For 11 crystals that contain aluminium, the table gives the density and mean nearest-neighbour distance. These are calculated values, obtained with PET-OMAD-S in UPET. The mean atomic mass is not a calculated result. It follows directly from the chemical formula.

```
crystal             density (g/cm³)  mean atomic mass (u)  mean nearest-neighbour distance (Å)
YAlN2 (Cm)                      4.2                  36.0                                1.989
Al3Cu (R-3m)                    4.1                  36.1                                2.636
La6AlInN2 (Fm-3m)               6.4                 100.3                                2.751
AlIn2Sb2As (Imm2)               5.2                  95.8                                2.664
AlNiCuMo (Pmmm)                 7.9                  61.3                                2.577
Al2Cu (C2/m)                    4.6                  39.2                                2.578
MgZnAl4O8 (F-43m)               4.1                  23.3                                1.923
AlGa2As3 (Cm)                   4.7                  65.2                                2.454
Li4AlGa3C4 (P-43m)              4.3                  26.0                                2.124
AlRu2W (Heusler)               12.3                 103.2                                2.627
AlGaIn6As8 (Pm)                 5.3                  86.6                                2.568
```

Looking down the table, you will see that a higher mean atomic mass mostly comes with a higher density, although not in every case. There are exceptions, AlNiCuMo among them. Its density (7.9 g/cm³) is higher than that of AlIn2Sb2As (5.2 g/cm³), while its mean atomic mass (61.3 u) is lower than that of AlIn2Sb2As (95.8 u). The volume per atom of AlIn2Sb2As is 30.4 Å³, that of AlNiCuMo only 12.8 Å³. This is why AlIn2Sb2As ends up less dense although its atoms are heavier, since density is mass per atom over volume per atom. Likewise, Li4AlGa3C4 has a higher density than Al3Cu (4.3 g/cm³ and 4.1 g/cm³), while its mean atomic mass of 26.0 u is lower than the 36.1 u found for Al3Cu. For Al3Cu against Li4AlGa3C4, the heavier atoms are outweighed by the larger volume per atom: 14.7 Å³ for Al3Cu and 10.0 Å³ for Li4AlGa3C4. Since density is mean atomic mass divided by volume per atom, Al3Cu is the less dense crystal.